**Crystals of space group P2/m: computed Young's modulus and formation energy**

Below are 10 crystals of space group P2/m with their Young's modulus and formation energy. The values were calculated with SevenNet-l3i5, using SevenNet.

```
crystal,Young's modulus (GPa),formation energy (eV/atom)
TaNb2In,90.41,0.3250
FeCo2Ni,178.32,-0.0230
FeCo2Pt,208.16,-0.0744
MnCoSb4,66.57,-0.1074
Rb2Cd8AsP5,40.00,-0.2125
Sn6Se5S,56.45,-0.4259
Ta6P5C,142.13,-0.6749
HfTiCr2N4,141.98,-1.0203
Zr2HfSiO8,233.12,-3.0768
LuYO3,109.86,-3.5437
```

- TaNb2In has the highest formation energy in the table (0.3250 eV/atom). The lowest formation energy belongs to LuYO3 (-3.5437 eV/atom).
- The Young's modulus does not follow the formation energy in any clear way in this set.
- Split the table by whether the crystals contain cobalt: the 3 that do average -0.0683 eV/atom in formation energy, the others -1.2327 eV/atom.